## Crystals of space group Pmmm that contain oxygen compared by lattice parameter a and formation energy

The following table gathers the lattice parameter a and formation energy of 12 crystals of space group Pmmm that contain oxygen. All values come from calculations with WC, carried out in SIESTA 5.4.2.

```
crystal     a (Å)  formation energy (eV/atom)
BaSrZrTiO6  4.075                     -3.4410
BaSrHfTiO6  4.054                     -3.4862
BaSrTiSnO6  4.045                     -2.8520
BaSrTiVO6   3.896                     -3.1898
NbWO5       3.830                     -2.4223
BaSrMnCoO5  3.822                     -2.2302
W3MoO12     3.813                     -2.1194
Re3MoO12    3.768                     -1.8047
BaSrCoNiO5  3.722                     -1.9736
GeSnO4      3.107                     -1.5055
SiGeSn2O8   3.051                     -1.7050
HfWO4       3.043                     -2.6810
```

In the table, BaSrZrTiO6 has the largest lattice parameter a and HfWO4 the smallest, with values of 4.075 Å and 3.043 Å respectively. On the whole, crystals with a larger lattice parameter a tend to have a lower formation energy, although the trend is not without exceptions. Re3MoO12 is one case that doesn't fit. Its lattice parameter a of 3.768 Å is larger than the 3.043 Å of HfWO4. Its formation energy of -1.8047 eV/atom is higher than the -2.6810 eV/atom of HfWO4.